**Mean nearest-neighbour distance and maximum atomic spin moment of films with (110) faces**

For 17 films with (110) faces, the table reports the mean nearest-neighbour distance and maximum atomic spin moment. These are calculated values: GPAW was used with PBEsol throughout.

<table>
<tr><th>crystal</th><th>crystal structure</th><th>film</th><th>mean nearest-neighbour distance (Å)</th><th>max. spin moment of an atom (μB)</th></tr>
<tr><td>MnTe(110)</td><td>–</td><td>10 Å, Mn at the surface</td><td>2.72</td><td>4.0</td></tr>
<tr><td>MnZn2Au(110)</td><td>P4/mmm</td><td>5.9 Å</td><td>2.63</td><td>3.4</td></tr>
<tr><td>HfCo(110)</td><td>CsCl type</td><td>13.2 Å</td><td>2.62</td><td>0.7</td></tr>
<tr><td>TiCu2Au(110)</td><td>P4/mmm</td><td>8.9 Å</td><td>2.58</td><td>0.2</td></tr>
<tr><td>MnGa(110)</td><td>P4/mmm</td><td>7.6 Å</td><td>2.58</td><td>2.8</td></tr>
<tr><td>FeRu2Sn(110)</td><td>Heusler</td><td>4.3 Å</td><td>2.51</td><td>2.5</td></tr>
<tr><td>Fe3Sn(110)</td><td>Fm-3m</td><td>4.2 Å</td><td>2.47</td><td>2.4</td></tr>
<tr><td>Fe2CoPd(110)</td><td>P4/mmm</td><td>7.6 Å</td><td>2.44</td><td>2.9</td></tr>
<tr><td>Fe(110)</td><td>bcc</td><td>9.8 Å</td><td>2.42</td><td>2.4</td></tr>
<tr><td>Co3Pd(110)</td><td>Pmmm</td><td>6.2 Å</td><td>2.42</td><td>1.9</td></tr>
<tr><td>MnNi(110)</td><td>CsCl type</td><td>4.1 Å</td><td>2.41</td><td>3.5</td></tr>
<tr><td>FeCo(110)</td><td>CsCl type</td><td>15.8 Å</td><td>2.41</td><td>2.8</td></tr>
<tr><td>GaFe2Co3(110)</td><td>P4/mmm</td><td>6.0 Å</td><td>2.39</td><td>2.8</td></tr>
<tr><td>Fe2CoNi(110)</td><td>P4/mmm</td><td>4.1 Å</td><td>2.36</td><td>2.9</td></tr>
<tr><td>FeCoPd(110)</td><td>I4mm</td><td>3.9 Å</td><td>2.36</td><td>3.0</td></tr>
<tr><td>Ni(110)</td><td>fcc</td><td>3.7 Å</td><td>2.32</td><td>0.8</td></tr>
<tr><td>FeNiB(110)</td><td>Fmmm</td><td>3.6 Å</td><td>1.97</td><td>2.5</td></tr>
</table>

The largest maximum atomic spin moment in the table belongs to MnTe(110), at 4.0 μB. The smallest belongs to TiCu2Au(110), at 0.2 μB. Knowing the maximum atomic spin moment of a crystal in this set does not tell you much about its mean nearest-neighbour distance.